# Point defects in crystals that contain oxygen: defect formation energy, maximum shift of a host atom and outward shift of the neighbours

The table lists the defect formation energy, maximum shift of a host atom and outward shift of the neighbours of 15 point defects in crystals that contain oxygen. All values were calculated with MACE-MPA-0 in MACE 0.3.16.

| crystal | crystal structure | defect | defect formation energy (eV) | max. shift of a host atom (Å) | mean outward shift of neighbours (Å) |
|---|---|---|---|---|---|
| MgZn3O4 | Pm | Zn-on-Mg antisite, cell of 32 atoms | 2.41 | 0.03 | 0.02 |
| Bi2SeO2 | I4/mmm | Bi-on-Se antisite, cell of 25 atoms | 1.88 | 0.05 | 0.02 |
| MgCO3 | R-3c | O vacancy, cell of 29 atoms | 5.86 | 0.11 | -0.08 |
| HfTi3O8 | Cm | Hf-on-Ti antisite (site 3 of 3), cell of 36 atoms | -1.49 | 0.12 | 0.08 |
| SiGeO4 | Cmmm | Ge vacancy, cell of 23 atoms | 10.10 | 0.12 | 0.07 |
| La5YO9 | Cm | O vacancy (site 9 of 9), cell of 29 atoms | 6.15 | 0.12 | 0.01 |
| BaNb2PbO6 | P4/mmm | Ba vacancy, cell of 39 atoms | 2.70 | 0.16 | 0.07 |
| NaLiO | P6_3/mmc | Li vacancy, cell of 23 atoms | 2.11 | 0.24 | 0.09 |
| NbPO5 | P4/nmm | O vacancy (next to 1 Nb), cell of 27 atoms | 4.76 | 0.26 | 0.26 |
| BaSrTi2O6 | Pmm2 | Ti vacancy, cell of 29 atoms | 13.85 | 0.31 | 0.14 |
| Mg2GeSnO6 | R3 | Sn vacancy, cell of 39 atoms | 10.16 | 0.42 | 0.20 |
| SrRuO3 | Cmcm | Ru vacancy, cell of 29 atoms | 1.80 | 0.42 | 0.25 |
| Mg2P2O7 | C2/m | O vacancy (site 2 of 3), cell of 32 atoms | 4.14 | 0.46 | -0.46 |
| NaLiAg2O2 | C2/c | Na-on-Li antisite, cell of 24 atoms | 0.54 | 0.57 | 0.22 |
| SiGe2SnO8 | Cmmm | O vacancy (next to 2 Ge and 1 Sn), cell of 23 atoms | 3.91 | 0.78 | -0.20 |

The maximum shift of a host atom does not predict the outward shift of the neighbours here. No clear tendency is visible.

We treat neutral defects only. The reference for exchanged atoms is the pure elements.